## The change in volume per atom, substitution energy and distance to the site's neighbours of point defects in crystals that contain nitrogen

Below are calculated values for 12 point defects in crystals that contain nitrogen. The table gives the change in volume per atom, substitution energy and distance to the site's neighbours, computed with MACE-MPA-0 in MACE.

```
crystal	crystal structure	defect	change in volume (%)	substitution energy (eV)	mean distance to neighbours (Å)
Al5InN6	P31m	Sn-doped, cell of 36 atoms	2.878	3.31	2.0953
Al4GaInN6	P3m1	Ge-doped, cell of 36 atoms	1.031	2.77	1.9236
MoN	WC type	Cr-doped, cell of 36 atoms	-0.781	-0.04	2.1318
BN	wurtzite	Zn-doped, cell of 48 atoms	4.293	5.26	1.8291
NbCrN	P4/nmm	Mo-doped, cell of 24 atoms	1.249	0.55	2.0973
TiTaCN	R3m	B-doped, cell of 28 atoms	0.473	0.32	2.1890
B3PN2	P3m1	S-doped, cell of 24 atoms	7.006	1.85	1.8949
Al5GaAs2N4	P3m1	C-doped, cell of 48 atoms	0.098	2.64	1.9576
Ta2NbN3	P3	W-doped, cell of 36 atoms	-0.086	0.96	2.0021
ZrHfNbN3	Imm2	C-doped, cell of 30 atoms	0.324	1.06	2.2369
ZnSiN2	Pna2_1	Sn-doped, cell of 32 atoms	3.765	3.99	2.0371
ScN	rock salt	Ta-doped, cell of 32 atoms	-1.431	0.28	2.1678
```

As a tendency, the substitution energy is lower in crystals whose distance to the site's neighbours is larger. Sn-doped ZnSiN2 and S-doped B3PN2 break the tendency. With 2.0371 Å, Sn-doped ZnSiN2 has a larger distance to the site's neighbours than S-doped B3PN2, which has 1.8949 Å. Yet the substitution energy of Sn-doped ZnSiN2, 3.99 eV, is higher than that of S-doped B3PN2, 1.85 eV. The largest distance to the site's neighbours belongs to C-doped ZrHfNbN3, at 2.2369 Å. The smallest belongs to Zn-doped BN, at 1.8291 Å.

The defect energies are for neutral defects. Atoms are exchanged with the pure elements.